**Volume per atom and shortest interatomic distance for a set of crystals with the zinc-blende structure**

The table below lists the volume per atom and shortest interatomic distance of 18 crystals with the zinc-blende structure, as calculated with PBE in the unnamed plane-wave code. The mean atomic mass is determined by the formula alone and does not come from the calculations.

```
crystal  volume per atom (Å³)  shortest distance (Å)  mean atomic mass (u)
CuI                      28.1                   2.63                 95.22
AlSb                     30.2                   2.70                 74.37
AgI                      36.4                   2.87                117.39
AgF                      20.4                   2.37                 63.43
GaP                      20.9                   2.38                 50.35
VS                       19.3                   2.32                 41.50
GaSb                     30.0                   2.69                 95.74
LaN                      22.1                   2.43                 76.46
NaCl                     30.6                   2.71                 29.22
RhSb                     25.7                   2.56                112.34
PbS                      36.7                   2.88                119.63
CdSe                     29.7                   2.68                 95.69
NaI                      46.0                   3.10                 74.95
KF                       26.3                   2.58                 29.05
CdS                      26.0                   2.57                 72.23
MgTe                     34.5                   2.82                 75.95
SbAs                     34.9                   2.83                 98.34
BeTe                     22.7                   2.45                 68.31
```

The order of the crystals by volume per atom is identical to their order by shortest interatomic distance, without exception. A mean volume per atom of 36.8 Å³ is found for the 3 crystals that contain iodine, compared with 27.3 Å³ for the rest.